# Minimum direct gap and volume per atom for crystals that contain magnesium

This table collects calculated minimum direct gap and volume per atom for 16 crystals that contain magnesium, obtained with PBEsol as implemented in Quantum ESPRESSO. From the formula alone follows the mean atomic mass, so this column is not a calculated result.

| crystal | structure | minimum direct gap (eV) | mean atomic mass (u) | volume per atom (Å³) |
|---|---|---|---|---|
| Mg3HgTe3Se | R3m | 0.756 | 91.9 | 31.9 |
| Mg3Zn3P4 | P-43m | 0.772 | 39.3 | 19.1 |
| MgCd4Te5 | R3m | 0.839 | 111.2 | 34.2 |
| MgZn2Te2Se | Imm2 | 1.171 | 81.5 | 27.5 |
| BaMgSn2O6 | P4/mmm | 1.318 | 49.5 | 13.3 |
| MgZn2O3 | Imm2 | 1.429 | 33.8 | 11.8 |
| MgBe2As2 | P-3m1 | 2.420 | 38.4 | 15.7 |
| Mg2SeS | I-42d | 2.824 | 39.9 | 24.3 |
| Mg2HfTiO6 | I4mm | 2.853 | 37.1 | 13.1 |
| Ca2MgS3 | Immm | 3.060 | 33.4 | 20.7 |
| SrMg2O3 | Immm | 3.312 | 30.7 | 12.2 |
| Mg2ZnO3 | I4/mmm | 3.358 | 27.0 | 9.5 |
| MgZnSiO4 | I2_12_12_1 | 3.557 | 26.0 | 11.3 |
| Ca2MgO3 | Immm | 4.255 | 25.4 | 12.2 |
| MgCdF4 | Cmmm | 4.281 | 35.5 | 13.1 |
| Li6MgF8 | Fm-3m | 8.396 | 14.5 | 9.1 |

At 34.2 Å³, the volume per atom of MgCd4Te5 is the largest in the table, while Li6MgF8 has the smallest, 9.1 Å³. Crystals with a higher mean atomic mass mostly have a larger volume per atom as well. This does not hold for BaMgSn2O6 and Ca2MgS3. The mean atomic mass of BaMgSn2O6 is higher (49.5 u against 33.4 u), while its volume per atom is smaller (13.3 Å³ against 20.7 Å³). The 3 crystals that contain tellurium have a mean volume per atom of 31.2 Å³, while the others average 14.3 Å³.